On the change in volume per atom and distance to the site's neighbours of point defects in crystals that contain selenium

The following table gathers calculated change in volume per atom and distance to the site's neighbours for 15 point defects in crystals that contain selenium. The calculations were performed in the chgnet package at the CHGNet 0.3.0+D3(BJ) level.

| crystal | crystal structure | defect | change in volume (%) | mean distance to neighbours (Å) |
|---|---|---|---|---|
| ZrHfSeS3 | P3m1 | Te-doped, cell of 24 atoms | 1.669 | 2.87 |
| ReSeS | P-1 | 25% Cl | 3.813 | 2.72 |
| Cd2HgSeS2 | P3m1 | P-doped, cell of 36 atoms | 0.126 | 2.50 |
| Sb2TeSe2 | R3m | 14.3% Bi, +2% biaxial strain in the (0001) plane | 0.014 | 2.95 |
| RuPSe | P2_1/c | 8.33% Te | 1.657 | 2.54 |
| Cd3HgSeS3 | P3m1 | Al-doped, cell of 32 atoms | -1.501 | 2.27 |
| Hg3SeS2 | C2 | Bi-doped, cell of 24 atoms | 2.666 | 2.88 |
| Zn2SeS | P-4m2 | N-doped, +2% biaxial strain in the (001) plane, cell of 32 atoms | -3.597 | 1.98 |
| MoSeS | R3m | 11.1% Cl, −3% biaxial strain in the (0001) plane | 0.735 | 2.47 |
| W3MoSe8 | Pmm2 | 12.5% Br | 1.288 | 2.62 |
| Mo4Se5S3 | Cm | 20% P | -2.301 | 2.43 |
| WMoSeS3 | P3m1 | N-doped, cell of 36 atoms | -1.129 | 2.07 |
| GaInSe2 | P6_3mc | 25% P, −1.5% biaxial strain in the (0001) plane | -2.655 | 2.36 |
| AlCuSeS | Cm | 25% Cl, −2.25% biaxial strain in the (11-20) plane | 1.871 | 2.56 |
| WMoTeSe3 | P3m1 | In-doped, cell of 24 atoms | 2.813 | 2.69 |

A larger change in volume per atom tends to accompany a larger distance to the site's neighbours in this table. The tendency does not hold for AlCuSeS with 25% Cl and Sb2TeSe2 with 14.3% Bi. Although the change in volume per atom of AlCuSeS with 25% Cl is larger (1.871 % as against 0.014 %), its distance to the site's neighbours of 2.56 Å is smaller than the 2.95 Å of Sb2TeSe2 with 14.3% Bi. The distance to the site's neighbours is largest for Sb2TeSe2 with 14.3% Bi, with 2.95 Å, and smallest for N-doped Zn2SeS, with 1.98 Å.